# Table of surface energy and mean nearest-neighbour distance for films with (010) faces

We calculated the surface energy and mean nearest-neighbour distance of 7 films with (010) faces with PET-OMat-S, using UPET, and list them in the following table.

```
crystal	crystal structure	film	surface energy (J/m²)	mean nearest-neighbour distance (Å)
CuBiS2(010)	Pnma	3.9 Å	0.185	2.296
Cd2SeS(010)	Pmc2_1	14.6 Å	0.259	2.588
AlGa2SbAs2(010)	Cm	6.3 Å	0.569	2.508
NiPdSiGe(010)	Pmn2_1	5.7 Å	1.152	2.358
Al2CoPt2(010)	Imm2	3.7 Å	1.568	2.424
TiTaAl4(010)	Amm2	5.8 Å	1.765	2.769
ZrHf2MoC4(010)	C2/m	6.5 Å	2.751	2.098
```

The table shows no clear relation between surface energy and mean nearest-neighbour distance. Values of surface energy range from 0.185 J/m² for CuBiS2(010) to 2.751 J/m² for ZrHf2MoC4(010).